Each row of the table belongs to one of 14 crystals of four elements and gives density, volume per atom and formation energy, calculated with r2SCAN in the unnamed plane-wave code.

<table>
<tr><th>crystal</th><th>density (g/cm³)</th><th>volume per atom (Å³)</th><th>formation energy (eV/atom)</th></tr>
<tr><td>LaTa2CuO7 (I-4m2)</td><td>7.7</td><td>13.233</td><td>-2.88</td></tr>
<tr><td>Zr2Hf2CN3 (Cmmm)</td><td>10.2</td><td>12.065</td><td>-1.76</td></tr>
<tr><td>NbPb2BiO6 (P4/mmm)</td><td>8.9</td><td>15.192</td><td>-1.57</td></tr>
<tr><td>Hf2NbMoN4 (I-4m2)</td><td>11.3</td><td>11.033</td><td>-1.28</td></tr>
<tr><td>ScInPdPt (F-43m)</td><td>11.0</td><td>17.443</td><td>-0.99</td></tr>
<tr><td>TiZnCu2S4 (Pmn2_1)</td><td>4.1</td><td>18.890</td><td>-0.92</td></tr>
<tr><td>CdPb2SeS2 (P-3m1)</td><td>7.3</td><td>25.250</td><td>-0.68</td></tr>
<tr><td>LaNiHgSi (Cmmm)</td><td>8.6</td><td>20.559</td><td>-0.55</td></tr>
<tr><td>Al2In2SbAs3 (Amm2)</td><td>4.8</td><td>27.097</td><td>-0.41</td></tr>
<tr><td>ZrTa2NbSi8 (Amm2)</td><td>7.0</td><td>15.331</td><td>-0.38</td></tr>
<tr><td>CuGePS (R3m)</td><td>4.4</td><td>18.710</td><td>-0.30</td></tr>
<tr><td>Co2Ni2Si7Sn (Fmm2)</td><td>5.6</td><td>13.536</td><td>-0.29</td></tr>
<tr><td>Cd2Ge2Te3Se (Pmmm)</td><td>6.6</td><td>26.288</td><td>-0.22</td></tr>
<tr><td>Zn2Ge2SbP3 (C2)</td><td>4.7</td><td>21.803</td><td>-0.19</td></tr>
</table>

The density is highest for Hf2NbMoN4 (11.3 g/cm³) and lowest for TiZnCu2S4 (4.1 g/cm³). The density and the formation energy tend to move in opposite directions: a crystal whose density is higher usually has a lower formation energy.

Against the trend, the formation energy of Cd2Ge2Te3Se (-0.22 eV/atom) is higher than that of TiZnCu2S4 (-0.92 eV/atom), even though the density of Cd2Ge2Te3Se is higher, 6.6 g/cm³ against 4.1 g/cm³. A mean density of 5.2 g/cm³ belongs to the 3 crystals that contain germanium. For the remaining crystals it is 7.9 g/cm³.